## Lattice parameter b, lattice parameter a and minimum optical phonon frequency for a set of crystals of space group P2/m that contain iridium

Consider 7 crystals of space group P2/m that contain iridium. For each of them, lattice parameter b, lattice parameter a and minimum optical phonon frequency were calculated with PET-OMat-S, using UPET, and the results are collected in the table.

| crystal | b (Å) | a (Å) | min. optical phonon at Γ (cm⁻¹) |
|---|---|---|---|
| Al5Co2NiIr2 | 2.9316 | 6.49 | 106 |
| Ir3WO8 | 3.2138 | 4.60 | 98 |
| Co4NiCu2Ir | 2.5755 | 4.37 | 80 |
| Cu2AgIr | 2.6754 | 4.63 | 68 |
| Ta3IrO8 | 3.0317 | 4.83 | 63 |
| NiIrRu2Si8 | 3.9797 | 6.90 | 59 |
| CoIr2RuSi8 | 3.9578 | 6.94 | 56 |

Of all entries, NiIrRu2Si8 shows the largest lattice parameter b (3.9797 Å), while Co4NiCu2Ir shows the smallest (2.5755 Å). As a rule, though not without exceptions, a larger lattice parameter b goes together with a larger lattice parameter a in this table. Ir3WO8 runs against this trend. Its lattice parameter b is larger than that of Al5Co2NiIr2 (3.2138 Å against 2.9316 Å), yet its lattice parameter a is smaller (4.60 Å against 6.49 Å).